In the table that follows, each of 10 sheets that contain sulfur is listed with its work function and density of states near the Fermi level, as calculated in SIESTA 5.4.2 with PBE. The calculations were done on structures relaxed beforehand with a separate method, PBE+D3(BJ).

```
crystal            form  work function (eV)  DOS within 0.2 eV of the Fermi level (states/eV per atom)
NbS2           3 layers               6.074                                                       0.86
ZrMoS4     single layer               6.054                                                       0.59
NbWS4          2 layers               5.766                                                       0.37
TaS2           3 layers               5.894                                                       0.61
TaNbSe2S2      2 layers               5.001                                                       0.51
HfVS4          2 layers               5.860                                                       0.44
ZrHfNbS6   single layer               5.481                                                       0.35
HfNb3S8    single layer               5.422                                                       0.42
VSnSeS3        2 layers               5.669                                                       0.47
NbMoS4     single layer               6.052                                                       0.53
```

Broadly speaking, the crystals with a higher density of states near the Fermi level are also those with a larger work function, though the link is a tendency rather than a rule. TaNbSe2S2 and NbWS4 go against this tendency. TaNbSe2S2 has the higher density of states near the Fermi level (0.51 states/eV per atom against 0.37 states/eV per atom), yet its work function is smaller: 5.001 eV against 5.766 eV. For the 3 crystals that contain hafnium, the density of states near the Fermi level averages 0.40 states/eV per atom, whereas the remaining crystals have a mean of 0.56 states/eV per atom.